The table lists 10 single layers with their electron affinity and ionisation energy, calculated with PBEsol in SIESTA.

| crystal | electron affinity (eV) | ionisation energy (eV) |
|---|---|---|
| LiAlCl4 | 2.938 | 7.51 |
| LiAlBr4 | 3.560 | 6.66 |
| SbAsI6 | 3.995 | 6.05 |
| LiAlI4 | 4.278 | 5.81 |
| Y2TeSe2 | 4.757 | 5.80 |
| Zr4TeSeS6 | 5.246 | 5.50 |
| PdSe2 | 4.045 | 5.46 |
| NbS2I2 | 4.049 | 5.40 |
| PbSb2Te4 | 4.285 | 5.09 |
| NiAsS3 | 4.902 | 4.93 |

Among these crystals, LiAlCl4 has the smallest electron affinity, 2.938 eV, while that of Zr4TeSeS6 is largest, 5.246 eV. A higher ionisation energy tends to go with a smaller electron affinity in this table. For Y2TeSe2 and NbS2I2, the ionisation energy is 5.80 eV and 5.40 eV, and the electron affinity is 4.757 eV and 4.049 eV. Here the crystal with the higher ionisation energy has the larger electron affinity, against the tendency.